Debye temperature, elastic constant C44, Poisson's ratio and elastic constant C12 calculated for crystals of three elements

For 10 crystals of three elements, the Debye temperature, elastic constant C44, Poisson's ratio and elastic constant C12 were computed at the MACE-MPA-0+D3(BJ) level with MACE 0.3.16. The results are collected in the table.

```
crystal	structure	elastic Debye temperature (K)	C44 (GPa)	Poisson's ratio	C12 (GPa)
K2PtI4	P4/mmm	117.74	6.9	0.2364	3.57
InAlSb2	P-4m2	211.64	28.6	0.3258	25.85
Zn5TeC2	P-62m	240.85	8.9	0.3512	46.39
Ca3ZnO4	Pm-3m	616.57	73.8	0.2416	68.53
CaZrO3	cubic perovskite	604.62	57.8	0.2911	78.73
PbZrO3	cubic perovskite	423.98	59.7	0.3011	93.36
MgTiO3	cubic perovskite	676.42	53.0	0.3143	94.82
ZrGeO4	I-4m2	472.28	45.3	0.3582	111.55
ZrNiGe	half-Heusler	418.72	80.6	0.2967	115.55
Sc2ZnO4	spinel	592.67	90.0	0.3141	135.16
```

- The elastic constant C44 is mostly higher where the elastic constant C12 is higher.
- This tendency is not followed by ZrGeO4 and Ca3ZnO4. Although ZrGeO4 has the higher elastic constant C12 (111.55 GPa against 68.53 GPa), its elastic constant C44 is lower (45.3 GPa against 73.8 GPa).
- For the 6 crystals that contain oxygen, the elastic constant C44 averages 63.3 GPa, whereas the remaining crystals average 31.2 GPa.
- Of all entries, the elastic constant C44 is highest for Sc2ZnO4 (90.0 GPa) and lowest for K2PtI4 (6.9 GPa).